# Calculated volumes per atom for crystals that contain indium

The following 17 crystals that contain indium were calculated with PET-OMAD-S. The program was UPET. The table shows their volumes per atom. One column differs in kind. The mean atomic mass follows from the formula and is not a calculated result.

| crystal | mean atomic mass (u) | volume per atom (Å³) |
|---|---|---|
| Al2GaInO6 (P-3m1) | 33.45 | 10.266 |
| GaInCu2O4 (C2/m) | 46.95 | 12.266 |
| GaIn3Cu4O8 (P2/m) | 49.77 | 12.953 |
| Al7In2Ni6 (R3) | 51.38 | 14.325 |
| Ga2In2AsP3 (Fmm2) | 67.12 | 23.313 |
| AlGa2InAs3P (Pm) | 67.12 | 23.346 |
| AlIn (rock salt) | 70.90 | 23.316 |
| AlGaInAs3 (Pmn2_1) | 72.72 | 24.524 |
| InCu6Sn (P4/mmm) | 76.85 | 13.716 |
| AlInSbAs3 (Imm2) | 81.39 | 28.026 |
| Ca2In2SbAs (Pm) | 84.41 | 28.521 |
| In3As2P (Imm2) | 87.55 | 27.257 |
| MgInAg2 (Heusler) | 88.72 | 18.336 |
| In5Sb2P3 (R3m) | 91.05 | 28.829 |
| GaInSb2 (R3m) | 107.02 | 31.582 |
| AlGaInBiSb4 (Ama2) | 113.44 | 33.470 |
| In2BiSb (P4mm) | 140.09 | 28.314 |

Among these crystals, the volume per atom of AlGaInBiSb4 is largest, namely 33.470 Å³. That of Al2GaInO6 is smallest, namely 10.266 Å³. A trend is visible. Crystals with a larger volume per atom mostly show a higher mean atomic mass. AlGaInAs3 is an exception. Its volume per atom is larger than that of MgInAg2 (24.524 Å³ against 18.336 Å³). Yet its mean atomic mass, 72.72 u, is lower than that of MgInAg2, 88.72 u. Another exception appears when AlGa2InAs3P is compared with InCu6Sn. AlGa2InAs3P has a larger volume per atom (23.346 Å³ against 13.716 Å³). Its mean atomic mass is still lower (67.12 u against 76.85 u). The crystals Ca2In2SbAs and In2BiSb have almost equal volume per atom (28.521 Å³ and 28.314 Å³). Yet their mean atomic mass is clearly different (84.41 u and 140.09 u). On average, the volume per atom is 11.828 Å³ for the 3 crystals that contain oxygen, and 24.777 Å³ for the rest.